Below, 7 point defects in crystals that contain silicon with their distance to the site's neighbours, maximum gap near the Fermi level and change in volume per atom, each value calculated at the PBE level in SIESTA.

```
crystal    crystal structure                      defect  mean distance to neighbours (Å)  max. gap near the Fermi level (eV)  change in volume (%)
SiGeSn2O8               Cmmm  Ga-doped, cell of 24 atoms                            2.017                                 0.9                  -2.1
TiSiO4                  Cmmm                     6.25% F                            2.086                                 1.3                   0.8
Si                   diamond  Al-doped, cell of 32 atoms                            2.450                                 0.6                   0.8
Si3N4                 P6_3/m                     12.5% C                            1.852                                 2.3                   2.7
SiBi12O20                I23   H-doped, cell of 33 atoms                            2.237                                 2.0                  -0.8
SiO2                      C2   N-doped, cell of 24 atoms                            1.690                                 4.2                   1.7
SiSn3O8                  R-3  Bi-doped, cell of 24 atoms                            2.299                                 0.9                   3.8
```

Maximum gap near the Fermi level ranges from 0.6 eV for Al-doped Si to 4.2 eV for N-doped SiO2. Sorting by maximum gap near the Fermi level roughly reverses the order by distance to the site's neighbours, with a larger maximum gap near the Fermi level usually meaning a smaller distance to the site's neighbours. H-doped SiBi12O20 and Ga-doped SiGeSn2O8 do not fit the tendency. The maximum gap near the Fermi level of H-doped SiBi12O20 is larger (2.0 eV against 0.9 eV), while its distance to the site's neighbours is larger (2.237 Å against 2.017 Å).